The following table gives the density of states near the Fermi level and volume per atom of 15 crystals of space group P6_3/mmc, as calculated with vdW-DF-cx in SIESTA.

\begin{tabular}{lrr}
\hline
crystal & DOS within 0.2 eV of the Fermi level (states/eV per atom) & volume per atom (Å³) \\
\hline
Y2In & 1.3 & 27.447 \\
MgCuSb & 0.1 & 20.322 \\
TaSe2 & 0.8 & 22.083 \\
NbS2 & 0.9 & 19.158 \\
CaCuSb & 0.1 & 22.734 \\
Rh & 1.5 & 13.714 \\
Sc2Al & 1.2 & 20.949 \\
SrCuSb & 0.1 & 25.300 \\
Na2MgHg & 0.5 & 25.191 \\
Ag & 0.3 & 17.006 \\
TaSn & 1.1 & 27.041 \\
ReTe2 & 1.0 & 25.772 \\
Sc2Ge & 1.3 & 19.270 \\
TiSn & 0.4 & 26.700 \\
TaS2 & 0.8 & 19.038 \\
\hline
\end{tabular}

The values in the table gave no indication that the volume per atom depended on the density of states near the Fermi level in a systematic way. Among these crystals, Rh had the smallest volume per atom (13.714 Å³) and Y2In the largest (27.447 Å³).